# Calculated values of density of states near the Fermi level and maximum atomic spin moment for platinum-doped crystals

We calculated the density of states near the Fermi level and maximum atomic spin moment of 10 platinum-doped crystals with r2SCAN in the unnamed plane-wave code. The table reports the results.

```json
[
  {"crystal": "TiAu2", "crystal structure": "I4/mmm", "defect": "Pt-doped, cell of 27 atoms", "DOS within 0.4 eV of the Fermi level (states/eV per atom)": 0.55, "max. spin moment of an atom (μB)": 0.569},
  {"crystal": "MnNi3", "crystal structure": "Cu3Au type", "defect": "Pt-doped, cell of 32 atoms", "DOS within 0.4 eV of the Fermi level (states/eV per atom)": 0.66, "max. spin moment of an atom (μB)": 3.641},
  {"crystal": "Al3FeCo4", "crystal structure": "Im-3m", "defect": "Pt-doped, cell of 32 atoms", "DOS within 0.4 eV of the Fermi level (states/eV per atom)": 0.41, "max. spin moment of an atom (μB)": 2.865},
  {"crystal": "MnFe2O4", "crystal structure": "spinel", "defect": "Pt-doped, cell of 28 atoms", "DOS within 0.4 eV of the Fermi level (states/eV per atom)": 0.29, "max. spin moment of an atom (μB)": 4.264},
  {"crystal": "InNi3", "crystal structure": "Cu3Au type", "defect": "Pt-doped, cell of 32 atoms", "DOS within 0.4 eV of the Fermi level (states/eV per atom)": 0.73, "max. spin moment of an atom (μB)": 0.377},
  {"crystal": "FeCo3", "crystal structure": "P4/mmm", "defect": "Pt-doped, cell of 32 atoms", "DOS within 0.4 eV of the Fermi level (states/eV per atom)": 0.75, "max. spin moment of an atom (μB)": 2.917},
  {"crystal": "Fe", "crystal structure": "fcc", "defect": "Pt-doped, cell of 27 atoms", "DOS within 0.4 eV of the Fermi level (states/eV per atom)": 0.86, "max. spin moment of an atom (μB)": 2.969},
  {"crystal": "Fe2As", "crystal structure": "P4/nmm", "defect": "Pt-doped, cell of 24 atoms", "DOS within 0.4 eV of the Fermi level (states/eV per atom)": 0.56, "max. spin moment of an atom (μB)": 2.999},
  {"crystal": "FeCoNi", "crystal structure": "P3m1", "defect": "Pt-doped, cell of 27 atoms", "DOS within 0.4 eV of the Fermi level (states/eV per atom)": 0.93, "max. spin moment of an atom (μB)": 2.914},
  {"crystal": "FeCo4Ni4", "crystal structure": "I4/mmm", "defect": "Pt-doped, cell of 27 atoms", "DOS within 0.4 eV of the Fermi level (states/eV per atom)": 0.94, "max. spin moment of an atom (μB)": 3.033}
]
```

The maximum atomic spin moment does not follow the density of states near the Fermi level in any evident way. A mean maximum atomic spin moment of 3.137 μB holds for the 7 crystals that contain iron. The rest have a mean of 1.529 μB. Of all crystals in the table, Pt-doped MnFe2O4 has the largest maximum atomic spin moment, at 4.264 μB. The smallest maximum atomic spin moment belongs to Pt-doped InNi3, at 0.377 μB.